The table below lists the density of states near the Fermi level and change in volume per atom of 9 point defects in crystals that contain oxygen, calculated with r2SCAN in VASP 6.6.1.

```
crystal    crystal structure                      defect  DOS within 0.4 eV of the Fermi level (states/eV per atom)  change in volume (%)
BaBiO3                  C2/m                     16.7% N                                                       0.12                -2.566
AgO                 P4_2/mmc                     6.25% N                                                       0.47                -0.537
V3WO8                   Pmm2                     6.25% N                                                       0.26                -0.511
IrO2                P4_2/mnm  Na-doped, cell of 24 atoms                                                       0.52                 1.361
Re3MoO12                Pmmm  Nb-doped, cell of 32 atoms                                                       0.17                 1.785
NaPd3O4                Pm-3n  Hf-doped, cell of 32 atoms                                                       0.20                 2.243
Zr3O                    R-3c   S-doped, cell of 32 atoms                                                       0.56                 2.591
Y3TiO6                 P-62m                     5.56% P                                                       0.29                 3.433
Ba2NbFeO6             P4/mmm                    8.33% Cl                                                       0.20                10.443
```

For the crystals considered here, the change in volume per atom and the density of states near the Fermi level vary largely independently of each other. The change in volume per atom ranges from -2.566 % for BaBiO3 with 16.7% N to 10.443 % for Ba2NbFeO6 with 8.33% Cl.